**Table of band gaps for crystals that contain zirconium**

The table below gives the band gaps of 12 crystals that contain zirconium, calculated with r2SCAN in VASP 6.6.1. Before these calculations, the structures had been relaxed with LDA, which is not the method used for the values here. Unlike the other columns, the mean atomic mass needs no calculation, since the formula alone fixes it.

| crystal | mean atomic mass (u) | band gap (eV) |
|---|---|---|
| Zr5SiSb3 (P6_3/mcm) | 94.39 | 0.00 |
| ZrHfPb2S6 (Pmc2_1) | 87.65 | 1.28 |
| ZrHfTeSO2 (P2_1) | 76.90 | 2.07 |
| ZrHf3S8 (C2/m) | 73.60 | 0.58 |
| ZrTiPb2O6 (P4/mmm) | 64.95 | 1.98 |
| ZrTiPb2O6 (Pmm2) | 64.95 | 2.65 |
| ZrTiSn2S2O4 (I4mm) | 50.46 | 0.61 |
| Zr3HfO8 (C222) | 48.35 | 4.65 |
| Sr2ZrRuO6 (P4/mbm) | 46.35 | 0.00 |
| Zr2HfTiO8 (Immm) | 44.73 | 3.10 |
| ZrO2 (Pca2_1) | 41.07 | 4.48 |
| Zr2Ti3N5 (R-3m) | 39.61 | 0.00 |

Knowing the band gap of a crystal here tells you little about its mean atomic mass. It helps to group the crystals. Those that contain oxygen, 8 in all, have a mean band gap of 2.44 eV, while the others come to 0.46 eV.